**Computed volume per atom and minimum direct gap for a set of crystals that contain titanium**

This table lists 10 crystals that contain titanium together with their volume per atom and minimum direct gap, each computed with optB88-vdW as implemented in SIESTA 5.4.2.

| crystal | structure | volume per atom (Å³) | minimum direct gap (eV) |
|---|---|---|---|
| TiSnS4 | P-3m1 | 21.407 | 0.5 |
| ZrTiS4 | P-3m1 | 20.966 | 0.4 |
| TiS3 | P2_1/m | 18.751 | 0.3 |
| Sr2HfTiO6 | P4/mmm | 13.181 | 2.2 |
| BaTiO3 | cubic perovskite | 12.945 | 1.9 |
| Ca3Ti2SnO9 | P4/mmm | 12.307 | 2.4 |
| CaTiO3 | R-3 | 12.287 | 3.7 |
| TiO2 | C2/m | 12.110 | 2.9 |
| Mg2TiO4 | spinel | 10.818 | 4.4 |
| TiGa2O5 | C2/c | 10.548 | 2.5 |

The largest minimum direct gap in the table belongs to Mg2TiO4 (4.4 eV), and the smallest to TiS3 (0.3 eV). The volume per atom and the minimum direct gap broadly move in opposite directions: where the former is larger, the latter is usually smaller.

TiSnS4 and TiS3 run counter to this tendency. The volume per atom of TiSnS4 (21.407 Å³) exceeds that of TiS3 (18.751 Å³), whereas the minimum direct gap of TiSnS4 (0.5 eV) is larger than that of TiS3 (0.3 eV). Likewise, CaTiO3 exceeds TiGa2O5 in volume per atom, with a larger value of 12.287 Å³ against 10.548 Å³, whilst its minimum direct gap of 3.7 eV is larger than the 2.5 eV obtained for TiGa2O5. Among the 3 crystals that contain sulfur, the mean minimum direct gap is 0.4 eV. The remaining crystals have a mean of 2.9 eV.